## Crystals of the NiAs type compared by density of states near the Fermi level, mean nearest-neighbour distance and lattice parameter c

Calculated values only: density of states near the Fermi level, mean nearest-neighbour distance and lattice parameter c of 12 crystals of the NiAs type, obtained with GPAW 26.7.0 at the PBEsol level.

```
crystal	DOS within 0.2 eV of the Fermi level (states/eV per atom)	mean nearest-neighbour distance (Å)	c (Å)
LaI	0.54	3.27	9.480
TiSe	0.57	2.57	6.760
BAs	0.31	2.30	5.472
CoBi	0.82	2.63	5.243
GeC	0.26	2.19	5.206
CoSb	0.64	2.55	5.117
TiN	0.35	2.11	5.072
CoAs	0.63	2.38	4.957
NiGe	0.47	2.41	4.865
FeAs	0.90	2.41	4.857
CoP	0.54	2.27	4.821
LiB	0.16	2.00	3.116
```

A higher density of states near the Fermi level tends to come with a larger mean nearest-neighbour distance in this set. FeAs and LaI go against this: FeAs has the higher density of states near the Fermi level (0.90 states/eV per atom against 0.54 states/eV per atom), yet its mean nearest-neighbour distance is smaller, 2.41 Å against 3.27 Å. Down one group of the periodic table the density of states near the Fermi level goes up step by step: CoP 0.54 states/eV per atom, CoAs 0.63 states/eV per atom, CoSb 0.64 states/eV per atom, CoBi 0.82 states/eV per atom.